We look at 8 crystals that contain tin. Their effective hole mass, mean nearest-neighbour distance and minimum direct gap were calculated with PBEsol+U. The code was VASP. Note on the mass column: it is taken from the formula, not from the calculations.

| crystal | structure | mean atomic mass (u) | hole mass (mₑ) | mean nearest-neighbour distance (Å) | minimum direct gap (eV) |
|---|---|---|---|---|---|
| HfSi2SnO8 | Immm | 40.11 | 1.519 | 1.8427 | 2.5 |
| GeSn3O8 | P2/m | 46.40 | 1.409 | 1.9980 | 0.8 |
| Mg3Sn2O5 | I4/mmm | 39.03 | 0.856 | 2.1002 | 1.2 |
| TiSnPb2O6 | Fm-3m | 67.70 | 0.786 | 2.1483 | 2.6 |
| TiSnPb2O6 | Pm | 67.70 | 0.717 | 2.0650 | 2.3 |
| TiSnPb2O6 | I4mm | 67.70 | 0.626 | 2.0883 | 2.6 |
| TiSnPb2O6 | P4/mmm | 67.70 | 0.492 | 2.1446 | 2.3 |
| ZnSnAsP | I2_12_12_1 | 72.50 | 0.102 | 2.4162 | 0.5 |

- Crystals with a higher mean atomic mass mostly have a smaller effective hole mass.
- The tendency does not hold for HfSi2SnO8 and Mg3Sn2O5. The mean atomic mass is 40.11 u for HfSi2SnO8 and 39.03 u for Mg3Sn2O5. The effective hole mass is 1.519 mₑ for HfSi2SnO8 and 0.856 mₑ for Mg3Sn2O5, so larger for HfSi2SnO8.
- The largest effective hole mass in the table belongs to HfSi2SnO8. The smallest belongs to ZnSnAsP.